For this report, 9 films that contain iridium were studied. Their surface energy, mean nearest-neighbour distance and work function, as calculated with PBEsol in Quantum ESPRESSO 7.5, are shown in the table.

```
crystal        crystal structure    film  surface energy (J/m²)  mean nearest-neighbour distance (Å)  work function (eV)
IrSn2(110)              fluorite   6.7 Å                    1.0                                2.700               4.563
IrRu(11-20)              WC type   6.8 Å                    3.7                                2.576               4.710
Na4IrO4(001)                I4/m   7.0 Å                    0.5                                2.077               3.314
IrO2(001)                 rutile   7.9 Å                    2.8                                1.920               5.035
AlIr(110)              CsCl type  12.7 Å                    2.0                                2.536               5.121
Rh2IrSn(100)              I4/mmm   5.9 Å                    2.0                                2.678               4.918
CuIr(11-20)              WC type   6.6 Å                    2.5                                2.532               4.839
IrS2(001)                   Pa-3   5.7 Å                    0.9                                2.294               5.059
PtIrSiGe(010)             P2_1/m   7.2 Å                    1.9                                2.374               4.845
```

The work function ranges from 3.314 eV for Na4IrO4(001) up to 5.121 eV for AlIr(110). No clear tendency links the surface energy to the work function in these results.